Crystals of space group P-4m2 that contain arsenic: calculated volume per atom and band gap

The volume per atom and band gap of 8 crystals of space group P-4m2 that contain arsenic were determined by PBEsol calculations in the unnamed plane-wave code and are presented below.

```
crystal      volume per atom (Å³)  band gap (eV)
Nb5VAs2                    15.872            0.0
Al3CuAs2Se2                22.054            0.9
B2AsN                       9.410            0.0
Ga3AlAs4                   22.706            0.7
AlGa2Sb4As                 30.016            0.0
AlGa7As8                   22.681            0.6
Ti2Co2SbAs                 15.306            1.2
V2Fe2BiAs                  15.052            0.2
```

Within this table, no clear relation between the volume per atom and the band gap is apparent. A similar volume per atom does not imply a similar band gap, as the case of Ti2Co2SbAs (15.306 Å³, 1.2 eV) and V2Fe2BiAs (15.052 Å³, 0.2 eV) shows. Averaged over the 4 crystals that contain aluminium, the volume per atom is 24.364 Å³. The other crystals average 13.910 Å³. Among the crystals considered, AlGa2Sb4As has the largest volume per atom (30.016 Å³), while B2AsN has the smallest (9.410 Å³).